**Volume per atom, formation energy and lattice parameter c for a set of crystals of the WC type**

Here are the volume per atom, formation energy and lattice parameter c I calculated for 17 crystals of the WC type, using PET-OMAD-S as implemented in UPET 0.3.1.

```
crystal  volume per atom (Å³)  formation energy (eV/atom)  c (Å)
VAl                    14.054                      −0.123  4.348
ZrN                    12.049                      −1.572  2.891
OsMo                   14.557                       0.073  4.451
MoB                    11.126                      −0.084  2.968
TiAl                   16.035                      −0.240  4.685
TaAl                   16.740                      −0.179  4.558
IrMo                   14.587                      −0.193  4.432
TiTa                   17.397                       0.115  4.707
YN                     14.372                      −1.410  3.018
InN                    13.065                       0.488  2.923
BN                      5.773                       1.104  2.242
YSc                    27.297                       0.039  5.336
AlCu                   13.216                      −0.132  4.036
AuPt                   15.983                       0.054  4.799
PdIr                   14.277                       0.154  4.461
CuAu                   14.521                       0.022  4.284
GaN                     9.940                       0.266  2.669
```

The lattice parameter c ranges from 2.242 Å for BN up to 5.336 Å for YSc. The lattice parameter c follows the volume per atom fairly well, in the sense that crystals whose volume per atom is larger mostly have a larger lattice parameter c too.

TaAl and AuPt go against the trend. With a volume per atom of 16.740 Å³, TaAl lies above AuPt at 15.983 Å³, while its lattice parameter c is smaller, at 4.558 Å against 4.799 Å. I also found IrMo and PdIr running the other way. The volume per atom of IrMo is larger than that of PdIr, 14.587 Å³ versus 14.277 Å³, and yet the lattice parameter c of IrMo is smaller, at 4.432 Å versus 4.461 Å. Among the crystals that contain nitrogen, of which there are 5, the mean lattice parameter c comes to 2.749 Å. The other crystals have a mean of 4.422 Å.